For 12 crystals of three elements, we calculated the bulk modulus, mean nearest-neighbour distance and transverse speed of sound with PET-OMAD-S, using UPET, and collect the results here.

| crystal | bulk modulus (GPa) | mean nearest-neighbour distance (Å) | transverse speed of sound (km/s) |
|---|---|---|---|
| TaCu3Se4 (P-43m) | 35.5 | 2.4309 | 1.81 |
| Al2In3As5 (Imm2) | 58.0 | 2.5206 | 2.38 |
| In2AsP (Ima2) | 59.0 | 2.5705 | 2.33 |
| LaScP (I4/mmm) | 73.9 | 2.8843 | 2.77 |
| Lu3TlC (Pm-3m) | 87.1 | 2.5575 | 2.36 |
| InCu2Au (P-3m1) | 113.5 | 2.6708 | 1.44 |
| ZrAlAu (half-Heusler) | 130.6 | 2.7081 | 2.62 |
| HfAlPd2 (P6_3/mmc) | 152.0 | 2.6282 | 2.31 |
| NbGaC2 (P6_3mc) | 159.9 | 2.0173 | 3.14 |
| AlGaRu2 (P4/mmm) | 206.8 | 2.5806 | 3.18 |
| Zr2HfB6 (R-3m) | 226.7 | 2.0476 | 5.11 |
| Ta5NbN3 (Cm) | 260.9 | 2.1364 | 2.89 |

In this set, the bulk modulus is highest for Ta5NbN3 (260.9 GPa) and lowest for TaCu3Se4 (35.5 GPa). Crystals with a higher bulk modulus tend to have a higher transverse speed of sound as well.

Compare InCu2Au and Al2In3As5: InCu2Au has the higher bulk modulus, 113.5 GPa against 58.0 GPa, yet its transverse speed of sound of 1.44 km/s is lower than the 2.38 km/s found for Al2In3As5. Mean bulk modulus: 76.8 GPa for the 3 crystals that contain indium, 148.2 GPa for the others.